Distance to the site's neighbours, gap between filled and empty levels and change in volume per atom for a set of point defects in crystals that contain fluorine

Below are 7 point defects in crystals that contain fluorine. Their distance to the site's neighbours, gap between filled and empty levels and change in volume per atom come from PBEsol calculations run in the unnamed code.

| crystal | crystal structure | defect | mean distance to neighbours (Å) | gap between filled and empty levels (eV) | change in volume (%) |
|---|---|---|---|---|---|
| KNaMg2F6 | P4/mmm | Rb-doped, cell of 40 atoms | 2.85 | 6.5 | 0.67 |
| HfNF | half-Heusler | Zr-doped, cell of 48 atoms | 2.23 | 3.7 | 0.09 |
| CsHClF | Ima2 | O-doped, cell of 32 atoms | 1.03 | 1.1 | -1.24 |
| RbBF4 | Cmcm | Zn-doped, cell of 36 atoms | 1.81 | 0.6 | -0.24 |
| NiF2 | rutile | S-doped, −0.8% biaxial strain in the (001) plane, cell of 24 atoms | 2.09 | 0.1 | 1.73 |
| RbMgF3 | cubic perovskite | 12.5% Sr | 2.75 | 0.0 | 1.77 |
| MgF2 | P4_2/mnm | In-doped, cell of 24 atoms | 2.24 | 0.0 | 6.74 |

On the whole, the change in volume per atom falls as the gap between filled and empty levels rises: where the gap between filled and empty levels is larger, the change in volume per atom tends to be smaller. Compare Rb-doped KNaMg2F6 and O-doped CsHClF: the gap between filled and empty levels is 6.5 eV for Rb-doped KNaMg2F6 and 1.1 eV for O-doped CsHClF, while the change in volume per atom is 0.67 % and -1.24 %. So here the larger gap between filled and empty levels goes with the larger change in volume per atom.